**Crystals that contain tellurium: effective hole mass and band gap**

Using PySCF with PBE, we obtained the effective hole mass and band gap of 6 crystals that contain tellurium, listed in the table below. The crystal structures had been relaxed with rev-vdW-DF2 before these calculations. Mean atomic masses are taken from the formulas and do not depend on the calculations. Measured band gaps are usually larger than those calculated with PBE.

```
crystal    structure  hole mass (mₑ)  band gap (eV)  mean atomic mass (u)
Ge4TeSe2S         Pm             0.5            0.7                    76
GeBi2Te4         R3m             0.2            0.3                   143
MoTeSe        P6_3mc             1.1            0.6                   101
Ge4TeSeS2       Pmm2             0.1            0.3                    70
Sc2Ge2Te5      P-3m1             0.5            0.4                    97
WMoTe2Se2      P-6m2             0.6            0.4                   115
```

At the top of the effective hole mass range stands MoTeSe with 1.1 mₑ. At the bottom stands Ge4TeSeS2 with 0.1 mₑ. The band gap and the effective hole mass tend to move together. Where the band gap is larger, the effective hole mass is mostly larger too. Ge4TeSe2S and WMoTe2Se2 go against this tendency. Ge4TeSe2S has the larger band gap (0.7 eV against 0.4 eV), yet its effective hole mass, 0.5 mₑ, is smaller than that of WMoTe2Se2, 0.6 mₑ.